For 9 films that contain hafnium, the minimum direct gap, ionisation energy and electron affinity were calculated with PBE0@PBE in GPAW 26.7.0 and collected in the table below. The geometries used here came from an earlier relaxation with r2SCAN.

| crystal | crystal structure | film | minimum direct gap (eV) | ionisation energy (eV) | electron affinity (eV) |
|---|---|---|---|---|---|
| Hf2N2O(001) | C2/c | 4.8 Å | 2.6 | 3.7 | 1.5 |
| HfSiC2(11-20) | R3m | 8.2 Å | 2.3 | 4.5 | 2.4 |
| HfSnO4(110) | I4_1md | 9.7 Å | 4.9 | 9.5 | 4.6 |
| HfSiO4(110) | I4_1/amd | 7.0 Å | 6.9 | 9.5 | 2.6 |
| HfSnS4(110) | Imma | 5.1 Å | 3.0 | 7.0 | 4.1 |
| HfO2(001) | Pbca | 5.1 Å | 5.8 | 8.9 | 3.2 |
| HfNbNO3(100) | P2_1 | 9.9 Å | 4.8 | 8.2 | 3.5 |
| Sr2HfSnO6(100) | I4/m | 5.7 Å | 5.4 | 7.0 | 1.7 |
| HfMoN2O2(001) | C2/m | 13.0 Å | 3.3 | 8.1 | 5.0 |

The crystals with the larger minimum direct gap generally also had the higher ionisation energy. An exception was Sr2HfSnO6(100): its minimum direct gap of 5.4 eV was larger than the 4.8 eV of HfNbNO3(100), yet its ionisation energy, 7.0 eV, was lower than that of HfNbNO3(100), 8.2 eV.